# Crystals of two elements: elastic constant C33, density and elastic constant C13

Here are 8 crystals of two elements with their elastic constant C33, density and elastic constant C13, all calculated with PET-OMat-S in UPET.

| crystal | C33 (GPa) | density (g/cm³) | C13 (GPa) |
|---|---|---|---|
| SiC4 (R-3m) | 771.29 | 3.31 | 91.5 |
| TiRe2 (P6_3/mmc) | 373.96 | 14.20 | 200.8 |
| MnCo3 (R-3m) | 248.59 | 8.42 | 71.8 |
| Ta3Al5 (P4/mmm) | 206.72 | 8.54 | 98.6 |
| Al2Cu (I4/mmm) | 171.40 | 4.49 | 60.6 |
| InAu (P4/mmm) | 111.10 | 12.10 | 56.8 |
| Si2Sn (I4_1/amd) | 100.31 | 3.86 | 43.6 |
| InPb (R-3m) | 57.59 | 8.92 | 26.2 |

The elastic constant C33 ranges from 57.59 GPa for InPb up to 771.29 GPa for SiC4. As a rule, though not a strict one, a crystal with a higher elastic constant C13 also has a higher elastic constant C33. Compare TiRe2 with SiC4. The elastic constant C13 is 200.8 GPa for TiRe2 and 91.5 GPa for SiC4. The elastic constant C33 is 373.96 GPa and 771.29 GPa. So TiRe2 has the higher elastic constant C13 and yet the lower elastic constant C33.